### Table of density, minimum direct gap and mean nearest-neighbour distance for crystals of space group Cm

We calculated the density, minimum direct gap and mean nearest-neighbour distance of 10 crystals of space group Cm with PBE in Quantum ESPRESSO 7.5. The results are collected in the table.

| crystal | density (g/cm³) | minimum direct gap (eV) | mean nearest-neighbour distance (Å) |
|---|---|---|---|
| Sc2AlGaB2N6 | 3.852 | 2.3 | 1.734 |
| MgGe2PbN4 | 6.247 | 1.4 | 1.945 |
| ScGa2InO6 | 5.296 | 1.9 | 1.950 |
| Mg3CdO4 | 3.880 | 1.8 | 2.017 |
| Y2Sc3AlN6 | 4.806 | 0.7 | 2.210 |
| AlGa3AsP3 | 3.889 | 1.5 | 2.395 |
| Al2GaSbAs2 | 4.268 | 0.7 | 2.516 |
| Mg3Hg3Se5S | 5.422 | 0.3 | 2.580 |
| Cd4Se3S | 5.162 | 0.6 | 2.631 |
| GeSnTeSe | 5.836 | 0.2 | 2.807 |

In this set, GeSnTeSe has the smallest minimum direct gap, 0.2 eV, and Sc2AlGaB2N6 the largest, 2.3 eV. As a tendency, the mean nearest-neighbour distance is smaller for the crystals with a larger minimum direct gap. The tendency fails for Mg3CdO4 and MgGe2PbN4. Although Mg3CdO4 has the larger minimum direct gap, 1.8 eV against 1.4 eV, its mean nearest-neighbour distance of 2.017 Å is larger than the 1.945 Å of MgGe2PbN4. The calculations leave open whether all of these crystals can be made. Some of them have only been proposed on paper.